The table below gives the mean nearest-neighbour distance, minimum direct gap and density of 12 crystals that contain osmium, all calculated with r2SCAN in VASP 6.6.1.

```
crystal   structure  mean nearest-neighbour distance (Å)  minimum direct gap (eV)  density (g/cm³)
Ca2OsH6       Fm-3m                                1.903                      3.1              4.9
SrCaOsH6      F-43m                                1.925                      2.9              5.2
OsS2           Pnnm                                2.325                      0.9              9.0
Os2Sb2O7      Fd-3m                                2.055                      0.3              9.3
Ga3Os      P4_2/mnm                                2.453                      1.1              9.3
OsS2           Pa-3                                2.280                      0.5              9.4
In3Os      P4_2/mnm                                2.676                      0.9              9.7
OsSe2          Pnnm                                2.463                      0.8             10.4
Al3GaOs2         C2                                2.577                      1.1             10.6
OsAs2          Pnnm                                2.456                      1.1             11.0
OsSb2          Pnnm                                2.644                      0.9             11.1
Os2Ge3        P-4c2                                2.429                      1.0             12.8
```

The mean nearest-neighbour distance is largest for In3Os (2.676 Å) and smallest for Ca2OsH6 (1.903 Å). On the whole, the mean nearest-neighbour distance is larger where the density is higher. Not every pair follows the tendency. Os2Ge3 has a higher density than In3Os (12.8 g/cm³ against 9.7 g/cm³), yet its mean nearest-neighbour distance of 2.429 Å is smaller than the 2.676 Å of In3Os.